This table lists the volume per atom and net spin moment per atom of 7 crystals that contain oxygen. All values were calculated with PBE+U in VASP.

```
crystal              volume per atom (Å³)  net moment per atom (μB)
BaCo2Ge2O8 (P1)                     16.66                     0.615
SrCr2Mo2O9 (I4/mmm)                 14.14                     0.562
LiTi2Ni6O13 (R-3)                   10.76                     0.318
Cs2VO3 (Cmcm)                       20.28                     0.167
CoBiO4 (Imma)                       13.83                     0.000
Rb2Mn2CoO4 (C2/c)                   17.06                     0.000
Ta2Mn2Zn2O9 (P-3c1)                 11.83                     0.000
```

Sort the crystals by the volume per atom, and the net spin moment per atom shows no clear pattern.